Calculated surface energy, band gap and mean nearest-neighbour distance for films with (100) faces that contain arsenic

Here are 8 films with (100) faces that contain arsenic with their surface energy, band gap and mean nearest-neighbour distance, calculated with PBEsol using GPAW.

\begin{tabular}{lrrrrr}
\hline
crystal & crystal structure & film & surface energy (J/m²) & band gap (eV) & mean nearest-neighbour distance (Å) \\
\hline
CeNi2As2(100) & I4/mmm & 8.0 Å & 1.4 & 0.0 & 2.425 \\
Al2In3As5(100) & Imm2 & 6.3 Å & 0.7 & 0.4 & 2.521 \\
Al5As3P2(100) & Imm2 & 5.9 Å & 0.9 & 0.2 & 2.384 \\
BaAg2As2(100) & I4/mmm & 9.0 Å & 0.8 & 0.0 & 2.721 \\
Al2GaAs3(100) & I-4m2 & 4.0 Å & 0.6 & 1.7 & 2.404 \\
SrRu2As2(100) & I4/mmm & 8.3 Å & 1.6 & 0.0 & 2.560 \\
LiBeAs(100) & P4/nmm & 14.9 Å & 0.7 & 1.2 & 2.388 \\
NbSiAs(100) & P4/nmm & 3.5 Å & 2.0 & 0.0 & 2.506 \\
\hline
\end{tabular}

On the whole, the surface energy falls as the band gap rises in this table. Al5As3P2(100) doesn't follow this. Its band gap is larger than that of BaAg2As2(100) (0.2 eV against 0.0 eV), yet its surface energy, 0.9 J/m², is higher than the 0.8 J/m² of BaAg2As2(100).